**Table of minimum direct gap, ionisation energy and electron affinity for sheets that contain antimony**

The table contains 9 sheets that contain antimony together with their minimum direct gap, ionisation energy and electron affinity, which were calculated with HSE06@PBE in GPAW 26.7.0. All crystals had first been relaxed with r2SCAN+D3(BJ), and these structures were then used for the calculations.

```json
[
  {"crystal": "BiSb3Se6", "form": "2 layers", "minimum direct gap (eV)": 0.75, "ionisation energy (eV)": 5.5, "electron affinity (eV)": 4.798},
  {"crystal": "Bi2Sb2Te5Se", "form": "2 layers", "minimum direct gap (eV)": 0.78, "ionisation energy (eV)": 5.1, "electron affinity (eV)": 4.366},
  {"crystal": "Bi3SbTe6", "form": "single layer", "minimum direct gap (eV)": 1.52, "ionisation energy (eV)": 5.5, "electron affinity (eV)": 4.159},
  {"crystal": "Sb2S3", "form": "3 layers", "minimum direct gap (eV)": 2.05, "ionisation energy (eV)": 5.8, "electron affinity (eV)": 3.916},
  {"crystal": "YSbI6", "form": "single layer", "minimum direct gap (eV)": 3.48, "ionisation energy (eV)": 6.7, "electron affinity (eV)": 3.181},
  {"crystal": "Sb2S2O", "form": "single layer", "minimum direct gap (eV)": 2.79, "ionisation energy (eV)": 5.9, "electron affinity (eV)": 3.113},
  {"crystal": "SbAsO4", "form": "single layer", "minimum direct gap (eV)": 5.15, "ionisation energy (eV)": 7.5, "electron affinity (eV)": 2.397},
  {"crystal": "SbPO4", "form": "2 layers", "minimum direct gap (eV)": 5.67, "ionisation energy (eV)": 7.3, "electron affinity (eV)": 1.796},
  {"crystal": "Ge3Sb2O9", "form": "2 layers", "minimum direct gap (eV)": 5.11, "ionisation energy (eV)": 6.5, "electron affinity (eV)": 1.756}
]
```

When the crystals were compared, those with a larger minimum direct gap mostly also had a higher ionisation energy. An exception to this was Bi2Sb2Te5Se: its minimum direct gap (0.78 eV) was larger than that of BiSb3Se6 (0.75 eV), but its ionisation energy (5.1 eV) was lower than that of BiSb3Se6 (5.5 eV). For the 3 crystals that contain bismuth, the mean ionisation energy came to 5.4 eV, compared with 6.6 eV for all the others. SbAsO4 had the highest ionisation energy of all the crystals, 7.5 eV, whereas the ionisation energy of Bi2Sb2Te5Se was the lowest, 5.1 eV.